**Calculated work function, density of states near the Fermi level and surface energy for films with (100) faces**

Using the unnamed code with LDA, the work function, density of states near the Fermi level and surface energy of 10 films with (100) faces were calculated, and they are listed in the following table.

```
crystal        crystal structure    film  work function (eV)  DOS within 0.2 eV of the Fermi level (states/eV per atom)  surface energy (J/m²)
TaNbN2(100)                 Imm2   5.8 Å               4.441                                                      0.616                  3.467
Ir5Ru(100)                  C2/m   8.8 Å               5.760                                                      0.845                  2.862
ZrHfC(100)                Pmn2_1  10.0 Å               3.357                                                      0.708                  2.779
CoGe(100)                   C2/m   5.6 Å               4.752                                                      0.820                  2.188
NiGe(100)                   Pnma   7.9 Å               4.882                                                      0.549                  2.184
TiAg(100)                 P4/nmm   8.5 Å               3.991                                                      0.831                  1.991
Hf4CN2(100)               I4/mmm   6.7 Å               3.182                                                      0.465                  1.985
SrLaCuO4(100)               I4mm   9.5 Å               4.394                                                      0.351                  1.327
LaPd2As2(100)             I4/mmm  10.6 Å               4.153                                                      0.389                  1.291
TiVO4(100)                  Cmmm   9.6 Å               6.071                                                      0.397                  0.963
```

No clear connection between the density of states near the Fermi level and the work function can be seen in this table. Among these crystals, the work function is largest for TiVO4(100) (6.071 eV) and smallest for Hf4CN2(100) (3.182 eV).